## Table: mean nearest-neighbour distance and band gap for sheets that contain indium

The table lists mean nearest-neighbour distance and band gap for 16 sheets that contain indium, calculated with rVV10 in the unnamed plane-wave code.

```json
[
  {"crystal": "InGeBiTe4", "form": "2 layers", "mean nearest-neighbour distance (Å)": 3.0297, "band gap (eV)": 0.2},
  {"crystal": "GaInS2", "form": "4 layers", "mean nearest-neighbour distance (Å)": 2.4741, "band gap (eV)": 0.6},
  {"crystal": "Zn2In2S5", "form": "single layer", "mean nearest-neighbour distance (Å)": 2.4247, "band gap (eV)": 0.0},
  {"crystal": "In2Bi2Sb2Te9", "form": "2 layers", "mean nearest-neighbour distance (Å)": 3.0399, "band gap (eV)": 0.2},
  {"crystal": "Al2InP3", "form": "single layer", "mean nearest-neighbour distance (Å)": 2.5855, "band gap (eV)": 0.0},
  {"crystal": "In2Bi2As3Br3", "form": "single layer", "mean nearest-neighbour distance (Å)": 2.7650, "band gap (eV)": 0.4},
  {"crystal": "InSbS", "form": "2 layers", "mean nearest-neighbour distance (Å)": 2.6715, "band gap (eV)": 1.3},
  {"crystal": "GaIn5Se6", "form": "single layer", "mean nearest-neighbour distance (Å)": 2.6450, "band gap (eV)": 1.3},
  {"crystal": "GaInSe2", "form": "single layer", "mean nearest-neighbour distance (Å)": 2.6082, "band gap (eV)": 1.3},
  {"crystal": "InS", "form": "2 layers", "mean nearest-neighbour distance (Å)": 2.5669, "band gap (eV)": 1.0},
  {"crystal": "InSe", "form": "3 layers", "mean nearest-neighbour distance (Å)": 2.6984, "band gap (eV)": 0.5},
  {"crystal": "InBiI2Br4", "form": "single layer", "mean nearest-neighbour distance (Å)": 2.8318, "band gap (eV)": 2.1},
  {"crystal": "GaInSbN", "form": "2 layers", "mean nearest-neighbour distance (Å)": 2.2265, "band gap (eV)": 0.0},
  {"crystal": "Cr3InCl4O4", "form": "single layer", "mean nearest-neighbour distance (Å)": 2.1503, "band gap (eV)": 1.0},
  {"crystal": "AlIn3Se4", "form": "2 layers", "mean nearest-neighbour distance (Å)": 2.5827, "band gap (eV)": 1.3},
  {"crystal": "In2SnTe2Se2", "form": "single layer", "mean nearest-neighbour distance (Å)": 2.9032, "band gap (eV)": 0.0}
]
```

No clear trend links band gap to mean nearest-neighbour distance in this table.